### Crystals that contain tungsten: shear modulus, bulk modulus and formation energy

Using MACE with MACE-MPA-0, the shear modulus, bulk modulus and formation energy of 9 crystals that contain tungsten were calculated, and they are listed in the following table.

```
crystal     structure  shear modulus (GPa)  bulk modulus (GPa)  formation energy (eV/atom)
Nb3Ni4WSi4         Pm                  100               215.8                      -0.641
WMo3N4           Fdd2                  215               421.1                      -0.340
Pt3Ir5WMo7         Pm                  161               322.6                      -0.336
Rh6WMo          P-6m2                  150               314.8                      -0.254
Ta4Co2WMo      P4/nmm                   88               246.4                      -0.110
TaRuWMo         F-43m                   95               293.7                      -0.091
Al2NiW        Heusler                   41               185.1                      -0.030
WSiC2           P-4m2                   70               198.6                       0.232
In2WB2           Imm2                   35               107.5                       0.512
```

As a tendency, the shear modulus decreases as the formation energy increases, so crystals with a higher formation energy mostly show a lower shear modulus. Pt3Ir5WMo7 goes against this tendency: its formation energy is higher than that of Nb3Ni4WSi4 (-0.336 eV/atom against -0.641 eV/atom), yet its shear modulus is higher (161 GPa against 100 GPa). The formation energy ranges from -0.641 eV/atom for Nb3Ni4WSi4 to 0.512 eV/atom for In2WB2. The results say nothing about whether each crystal can be made. Some of them have been described only on paper.